Calculated volume per atom, density and minimum direct gap of crystals that contain sulfur

This table covers 8 crystals that contain sulfur. Their volume per atom, density and minimum direct gap were obtained from calculations with revPBE+D3 in GPAW. Unlike the other columns, the mean atomic mass derives from the formula rather than from the calculations.

```
crystal  structure  volume per atom (Å³)  mean atomic mass (u)  density (g/cm³)  minimum direct gap (eV)
Cd2TeS        P3m1                 29.21                 96.12            5.464                      0.2
Zn4SeS3       P3m1                 20.00                 54.58            4.531                      1.8
ZnS       wurtzite                 19.25                 48.72            4.204                      2.4
AgBiS2        R-3m                 22.27                 95.24            7.100                      1.3
In2S3         R-3c                 22.39                 65.16            4.832                      0.7
GaSBr         Pmmn                 23.19                 60.56            4.336                      1.5
Ga2SeS      P6_3mc                 23.58                 62.62            4.409                      1.0
AgAsS2        R-3m                 18.90                 61.73            5.425                      1.1
```

Where the minimum direct gap is larger, the mean atomic mass is usually lower. AgBiS2 has a larger minimum direct gap than Ga2SeS (1.3 eV against 1.0 eV), yet its mean atomic mass is higher, at 95.24 u against 62.62 u. Of all entries, the largest minimum direct gap belongs to ZnS (2.4 eV) and the smallest minimum direct gap to Cd2TeS (0.2 eV).